### Calculated mean nearest-neighbour distance, maximum atomic spin moment and formation energy of crystals of space group P6_3/mmc that contain cobalt

The following table gives calculated values for 6 crystals of space group P6_3/mmc that contain cobalt. The mean nearest-neighbour distance, maximum atomic spin moment and formation energy were computed with PBEsol, and all runs were performed with Quantum ESPRESSO.

| crystal | mean nearest-neighbour distance (Å) | max. spin moment of an atom (μB) | formation energy (eV/atom) |
|---|---|---|---|
| CoRu2 | 2.5322 | 1.192 | 0.1087 |
| CoNi3 | 2.4449 | 1.847 | 0.0168 |
| TiCo2 | 2.4311 | 0.720 | -0.3248 |
| MnCoGe | 2.3866 | 2.498 | -0.2128 |
| CoNiSi | 2.2951 | 0.247 | -0.4985 |
| BaCoO3 | 2.0543 | 0.777 | -1.9331 |

The largest mean nearest-neighbour distance in the table belongs to CoRu2 (2.5322 Å), the smallest to BaCoO3 (2.0543 Å). A higher formation energy is, for the most part, accompanied by a larger mean nearest-neighbour distance. This does not hold for MnCoGe and TiCo2. The formation energy is -0.2128 eV/atom for MnCoGe and -0.3248 eV/atom for TiCo2, while the mean nearest-neighbour distance is 2.3866 Å and 2.4311 Å, so the mean nearest-neighbour distance of MnCoGe is smaller.